Calculations with r2SCAN, performed in VASP 6.6.1, provide the density, lattice parameter a, lattice parameter b and formation energy of the 12 crystals of space group Cmme that contain silicon shown below.

\begin{tabular}{lrrrr}
\hline
crystal & density (g/cm³) & a (Å) & b (Å) & formation energy (eV/atom) \\
\hline
HfCoNiSi2 & 8.890 & 5.2419 & 9.627 & -0.74 \\
HfCoPtSi2 & 11.166 & 5.4242 & 9.748 & -0.76 \\
TiWSi4 & 6.946 & 4.5351 & 7.955 & -0.34 \\
HfCoPdSi2 & 9.292 & 5.3726 & 9.908 & -0.68 \\
HfCoIrSi2 & 11.301 & 5.5174 & 9.569 & -0.81 \\
WMoSi4 & 8.094 & 4.5388 & 7.811 & -0.38 \\
TaWSi4 & 9.463 & 4.5924 & 7.962 & -0.34 \\
NbWSi4 & 7.698 & 4.5904 & 7.983 & -0.37 \\
HfMoSi4 & 7.284 & 4.6221 & 8.148 & -0.33 \\
NbMoSi4 & 5.958 & 4.5911 & 7.991 & -0.43 \\
ZrMoSi4 & 5.534 & 4.6425 & 8.156 & -0.34 \\
HfCoRuSi2 & 9.210 & 5.5374 & 9.427 & -0.71 \\
\hline
\end{tabular}

- The largest lattice parameter a belongs to HfCoRuSi2 (5.5374 Å), the smallest to TiWSi4 (4.5351 Å).
- In most cases, a crystal with a larger lattice parameter b than another also has the larger lattice parameter a of the two.
- Compared with HfCoRuSi2, HfCoPdSi2 has a larger lattice parameter b (9.908 Å versus 9.427 Å) but a smaller lattice parameter a (5.3726 Å versus 5.5374 Å), contrary to the general pattern.
- For the series HfCoNiSi2 5.2419 Å, HfCoPdSi2 5.3726 Å, HfCoPtSi2 5.4242 Å, whose members differ only in one element taken from successive periods of the same group, the lattice parameter a increases at every step.
- The 5 crystals that contain cobalt have a mean lattice parameter a of 5.4187 Å, compared with 4.5875 Å for the rest.

Whether every one of these crystals can actually be made is not settled by such calculations. Some are known only on paper.